Calculated shear modulus and bulk modulus for crystals that contain nitrogen

Here you will find calculated values of the shear modulus and bulk modulus for 7 crystals that contain nitrogen. The calculations were done with PET-OMat-S in UPET 0.3.1.

| crystal | structure | shear modulus (GPa) | bulk modulus (GPa) |
|---|---|---|---|
| ZrSi2GeSn2N8 | Pm | 47.9 | 129.1 |
| Y4Sc3AlN8 | P2/m | 111.2 | 168.4 |
| Sc3GaN4 | Cmmm | 119.2 | 191.0 |
| YSc6GaN8 | C2/m | 130.1 | 184.8 |
| Sc3AlN4 | Cmmm | 144.6 | 206.2 |
| TiNbCN | I-4m2 | 166.2 | 273.0 |
| TaNb3VN5 | Cm | 214.8 | 325.3 |

The highest shear modulus in the table belongs to TaNb3VN5, at 214.8 GPa. The lowest belongs to ZrSi2GeSn2N8, at 47.9 GPa. Crystals with a higher bulk modulus mostly have a higher shear modulus as well, though not in every case. Sc3GaN4 and YSc6GaN8 go against this tendency. The bulk modulus of Sc3GaN4 (191.0 GPa) is higher than that of YSc6GaN8 (184.8 GPa), yet its shear modulus (119.2 GPa) is lower than the shear modulus of YSc6GaN8 (130.1 GPa). These results do not tell whether every crystal listed can actually be made. Some are known only from calculations.